Take 8 crystals with the wurtzite structure. Their band gaps were worked out with PBE+D4 in VASP, and that is what the table shows. The starting point is a set of structures relaxed with PBEsol, a different method from the one behind these results. We didn't calculate the mean atomic mass. You can read it off the chemical formula.

```
crystal	band gap (eV)	mean atomic mass (u)
MgSe	2.66	51.64
ZnS	2.30	48.72
SiC	2.28	20.05
ZnSe	1.41	72.18
CdSe	0.67	95.69
GaAs	0.39	72.32
InN	0.00	64.41
HgSe	0.00	139.78
```

The series ZnSe 1.41 eV, CdSe 0.67 eV, HgSe 0.00 eV swaps a single element for the next one down its group, and the band gap goes down each time. On the whole, the higher the mean atomic mass, the smaller the band gap, as a rule rather than without fail. Compare CdSe with InN. The mean atomic mass is higher for CdSe (95.69 u against 64.41 u), but the band gap of CdSe is larger (0.67 eV against 0.00 eV).